Table of density of states near the Fermi level and work function for films that contain niobium

Listed are 6 films that contain niobium with their density of states near the Fermi level and work function, all computed at the r2SCAN+rVV10 level in VASP 6.6.1. Geometries come from a prior relaxation with LDA.

```
crystal,crystal structure,film,DOS within 0.2 eV of the Fermi level (states/eV per atom),work function (eV)
TaNb2CN2(010),Immm,8.8 Å,0.44,3.24
Ta3Nb2(001),C2/m,10.3 Å,1.15,3.80
NbSiC2(10-10),P6_3mc,11.0 Å,0.24,4.13
TiNb2Al9(100),C2/m,13.6 Å,0.46,4.39
TiTaNbMo3(010),Cmm2,6.8 Å,1.10,4.86
Zr2NbB6(11-20),–,"9 Å, Nb at the surface",0.27,4.90
```

The density of states near the Fermi level shows no clear dependence on the work function in these data.